## A table of formation energy and volume per atom for crystals of space group P2

What this table holds is the formation energy and volume per atom of 15 crystals of space group P2. None of it is measured: every value comes from PBEsol calculations run in VASP.

\begin{tabular}{lrr}
\hline
crystal & formation energy (eV/atom) & volume per atom (Å³) \\
\hline
Si10GeSn5 & 0.121 & 24.2 \\
In7Cu2Ag2Au & -0.024 & 20.0 \\
Hg2TeSe & -0.130 & 27.7 \\
HgZnTe2 & -0.167 & 27.6 \\
ScGeSbTe4 & -0.384 & 29.5 \\
ZrTiWSi6 & -0.573 & 14.4 \\
ZrTaMoSi6 & -0.585 & 14.5 \\
ZrTiMoSi6 & -0.616 & 14.4 \\
TaNbSi4 & -0.623 & 14.3 \\
HfTiNb2Si8 & -0.639 & 14.6 \\
ZnCuW2O8 & -1.801 & 10.8 \\
HfSiSnO6 & -2.496 & 20.0 \\
HfSiGeO6 & -2.616 & 18.0 \\
YScTaNbO8 & -3.265 & 12.0 \\
LuYTaNbO8 & -3.309 & 11.9 \\
\hline
\end{tabular}

If you run down the column, ScGeSbTe4 has the largest volume per atom at 29.5 Å³, and ZnCuW2O8 has the smallest at 10.8 Å³. Looking across the table, a larger volume per atom tends to come with a higher formation energy. An exception is HfSiSnO6: its volume per atom is larger than that of ZrTiWSi6 (20.0 Å³ against 14.4 Å³), yet its formation energy is lower (-2.496 eV/atom against -0.573 eV/atom).